Computed volume per atom, band gap, lattice parameter c and formation energy for a set of crystals of space group P4/mmm that contain nitrogen

Calculated values (r2SCAN+rVV10, VASP) of the volume per atom, band gap, lattice parameter c and formation energy for 9 crystals of space group P4/mmm that contain nitrogen follow.

```
crystal  volume per atom (Å³)  band gap (eV)  c (Å)  formation energy (eV/atom)
HfSiN2                  11.00           0.00  4.476                      −0.721
ZrHfN2                  11.72           0.00  4.546                      −2.067
HfGeN2                  11.66           0.00  4.568                      −0.701
HfTiN2                  10.59           0.00  4.386                      −2.038
LaMgNO                  15.21           0.58  4.670                      −2.010
ScInN2                  12.04           1.02  4.612                      −1.105
MgScNO                  10.54           1.25  4.361                      −2.606
LuMgNO                  11.84           1.27  4.460                      −2.486
YMgNO                   12.60           1.52  4.508                      −2.411
```

Crystals with a larger band gap mostly have a lower formation energy. An exception: ScInN2, with band gap 1.02 eV, has a formation energy of −1.105 eV/atom, while ZrHfN2, with band gap 0.00 eV, has −2.067 eV/atom. So ScInN2 has the larger band gap, but its formation energy is higher.